Calculated volume per atom and density of elemental crystals

This table holds calculated volume per atom and density for 11 elemental crystals. The calculations used PBE+SOC and were run in the unnamed plane-wave code.

<table>
<tr><th>crystal</th><th>structure</th><th>volume per atom (Å³)</th><th>density (g/cm³)</th></tr>
<tr><td>Na</td><td>bcc</td><td>36.96</td><td>1.0</td></tr>
<tr><td>Sn</td><td>diamond</td><td>37.03</td><td>5.3</td></tr>
<tr><td>Eu</td><td>Pm-3m</td><td>42.62</td><td>5.9</td></tr>
<tr><td>As</td><td>Pm-3m</td><td>20.33</td><td>6.1</td></tr>
<tr><td>Cd</td><td>Pm-3m</td><td>26.83</td><td>7.0</td></tr>
<tr><td>Cd</td><td>fcc</td><td>22.82</td><td>8.2</td></tr>
<tr><td>Cu</td><td>hcp</td><td>11.98</td><td>8.8</td></tr>
<tr><td>Ni</td><td>fcc</td><td>10.90</td><td>8.9</td></tr>
<tr><td>Pd</td><td>fcc</td><td>15.31</td><td>11.5</td></tr>
<tr><td>Rh</td><td>fcc</td><td>14.06</td><td>12.2</td></tr>
<tr><td>Ta</td><td>bcc</td><td>18.28</td><td>16.4</td></tr>
</table>

The volume per atom ranges from 10.90 Å³ for Ni to 42.62 Å³ for Eu. A larger volume per atom tends to go with a lower density. This is a tendency, not a strict rule. Compare Ta with Cu. The volume per atom is 18.28 Å³ for Ta and 11.98 Å³ for Cu. The density is 16.4 g/cm³ for Ta and 8.8 g/cm³ for Cu, so Ta has the higher density despite its larger volume per atom. Density equals mean atomic mass over volume per atom. For Ta the volume is larger, but the mean mass is also larger: 180.95 u compared with 63.55 u for Cu. The mass wins, so Ta is denser.